**Density, volume per atom and minimum optical phonon frequency across a set of crystals that contain oxygen**

The entries of the following table give the density, volume per atom and minimum optical phonon frequency of 20 crystals that contain oxygen, as computed with MACE-MPA-0 in MACE.

```
crystal             density (g/cm³)  volume per atom (Å³)  min. optical phonon at Γ (cm⁻¹)
BaLa2ZrO6 (P2_1/c)            5.732                 17.45                              -53
Ca2Bi2O5 (P2_1/c)             6.249                 17.07                             -104
CaMg5GeSnO2 (Amm2)            3.752                 17.04                               72
BaMg2Hg3O6 (C2/m)             7.248                 16.87                               34
ZnCdSn2O4 (Pm)                6.082                 16.36                               49
Zr2AuSbO6 (P4/mmm)            7.039                 14.09                             -232
SrZrTiPbO6 (P4mm)             6.346                 13.87                              -66
MgAg2SiO4 (I-4)               5.060                 13.62                               22
MgWO4 (I4_1/amd)              5.631                 13.37                              -63
GaPb2SbO6 (P4/mmm)            8.848                 13.17                              -66
Ca2RuSnO6 (P4/mmm)            5.102                 12.89                             -149
Na2TaNbO6 (Cm)                5.360                 12.88                               62
LiNb2O5 (Cmmm)                4.416                 12.82                             -285
Sr2PtSO6 (I4/m)               6.503                 12.73                              -69
Ca2TiNbO6 (P4/mmm)            4.200                 12.53                             -115
AuO2 (rutile)                10.327                 12.27                              -45
Sr2MnAlO5F (Pmmm)             5.129                 11.53                              100
HgSnH2O4 (Pmc2_1)             6.944                 11.52                               10
Zr2Hf2SnO10 (R-3m)            8.118                 11.16                               71
HfSi2SnO8 (Cmmm)              6.550                 10.17                              104
```

The volume per atom and the density do not appear to be related in any consistent way for these crystals. A crystal's density equals the mean mass of its atoms divided by the volume each atom occupies. When mass is given in u and volume in Å³, a factor of 1.6605 converts the quotient to g/cm³. In the table of phonon frequencies, a negative value stands for an imaginary frequency. Such a mode indicates that the structure is not stable in this form.